### Table of Young's modulus and longitudinal speed of sound for crystals that contain arsenic

The table below lists the Young's modulus and longitudinal speed of sound of 10 crystals that contain arsenic, which I calculated with PET-MAD-S 1.6 in UPET 0.3.1. The mean atomic mass in the table is not a calculated result. It follows directly from the chemical formula.

| crystal | Young's modulus (GPa) | mean atomic mass (u) | longitudinal speed of sound (km/s) |
|---|---|---|---|
| TaNbSbAs (Cm) | 201 | 118 | 4.98 |
| GaAl3As4 (Pm) | 100 | 56 | 5.45 |
| SnAs2S4 (Pnma) | 21 | 57 | 2.62 |
| MgCdSi2As4 (I-4) | 83 | 62 | 4.93 |
| In5Sb2As3 (Cm) | 60 | 104 | 3.79 |
| Al2GaSbAs2 (I-4m2) | 88 | 66 | 4.96 |
| Ga4As3P (Pmm2) | 105 | 67 | 4.94 |
| Al2GaInSb2As2 (Pmm2) | 75 | 79 | 4.44 |
| In7AsP6 (Cm) | 75 | 76 | 4.59 |
| NbMoAs4 (Cm) | 196 | 81 | 5.45 |

I see a tendency for the Young's modulus to follow the longitudinal speed of sound: where the longitudinal speed of sound is higher, the Young's modulus is mostly higher too. One exception is GaAl3As4: its longitudinal speed of sound is higher than that of TaNbSbAs (5.45 km/s against 4.98 km/s), yet its Young's modulus is lower (100 GPa against 201 GPa).